For each of 14 films that contain hydrogen, the table gives the electron affinity and ionisation energy, computed with PBEsol using the GPAW code.

\begin{tabular}{lrrrr}
\hline
crystal & crystal structure & film & electron affinity (eV) & ionisation energy (eV) \\
\hline
AlHO2(001) & Pa-3 & 9.5 Å & 2.736 & 7.0 \\
Cs3H3Br2F4(100) & – & 9 Å, Br at the surface & 2.269 & 6.3 \\
Li2HCl(11-20) & R-3m & 15.0 Å & 1.771 & 5.4 \\
Mg2OsH6(111) & Fm-3m & 3.8 Å & 1.522 & 5.3 \\
K2PtH4(100) & I4/mmm & 5.7 Å & 1.798 & 4.8 \\
CuH(11-20) & wurtzite & 8.5 Å & 3.821 & 4.6 \\
SiGe2H(001) & – & 10 Å, H-capped, H at the surface & 3.678 & 4.6 \\
PbHCl(11-20) & P6\_3/mmc & 7.8 Å & 3.567 & 4.4 \\
Si2Ge2H(010) & – & 13 Å, H-capped, H at the surface & 3.947 & 4.3 \\
BaAlSiH(11-20) & P3m1 & 8.6 Å & 3.245 & 3.7 \\
RbH(110) & rock salt & 10.5 Å & 1.014 & 3.1 \\
CsRbH2(11-20) & R-3m & 10.7 Å & 1.062 & 3.0 \\
Sr2MgH6(10-10) & P-3m1 & 18.7 Å & 1.158 & 2.8 \\
Y2H2C(11-20) & P-3m1 & 7.3 Å & 2.368 & 2.4 \\
\hline
\end{tabular}

In this table, the electron affinity does not rise or fall in any consistent way with the ionisation energy. Of all the crystals here, AlHO2(001) has the highest ionisation energy, at 7.0 eV, and Y2H2C(11-20) the lowest ionisation energy, at 2.4 eV.